So what we're looking at is ionisation energy and minimum direct gap for 14 films that contain gallium, all calculated with PBE+D3(BJ) in CP2K.

\begin{tabular}{lrrrr}
\hline
crystal & crystal structure & film & ionisation energy (eV) & minimum direct gap (eV) \\
\hline
Ga2SiGeO7(010) & Cm & 12.2 Å & 7.382 & 2.126 \\
Ga5As2P3(110) & – & 10 Å, As at the surface & 4.787 & 1.438 \\
GaAlSb2(11-20) & R3m & 8.8 Å & 4.605 & 0.990 \\
LiGaO2(110) & P4/mmm & 4.2 Å & 5.879 & 1.596 \\
AlGa2In3As3P3(10-10) & P31m & 18.5 Å & 4.644 & 0.727 \\
AlGaO3(10-11) & R-3 & 8.1 Å & 7.197 & 2.626 \\
Ga2Se3(010) & Cc & 11.7 Å & 5.233 & 1.310 \\
CsGaS2(001) & C2/c & 8.3 Å & 5.246 & 2.564 \\
Al2GaB3P3N3(10-10) & P31m & 14.3 Å & 5.046 & 1.418 \\
AlGaBiAs(11-20) & R3m & 4.3 Å & 4.883 & 1.503 \\
Al2GaAs2P(010) & Imm2 & 18.0 Å & 5.321 & 1.664 \\
GaP(110) & – & 10 Å, P at the surface & 5.276 & 1.747 \\
AlGaInSb3(11-20) & P3m1 & 4.4 Å & 4.830 & 1.277 \\
Al2GaN3(010) & Imm2 & 4.7 Å & 5.367 & 2.168 \\
\hline
\end{tabular}

The ionisation energy spans from 4.605 eV for GaAlSb2(11-20) up to 7.382 eV for Ga2SiGeO7(010). A crystal with a higher ionisation energy here usually also has a larger minimum direct gap, though it isn't a strict rule. Against the trend, LiGaO2(110) has a higher ionisation energy than CsGaS2(001), 5.879 eV against 5.246 eV, and a minimum direct gap that is smaller, 1.596 eV against 2.564 eV. Compare CsGaS2(001) and GaP(110). Their ionisation energy is nearly the same, 5.246 eV and 5.276 eV, but their minimum direct gap differs clearly, 2.564 eV against 1.747 eV.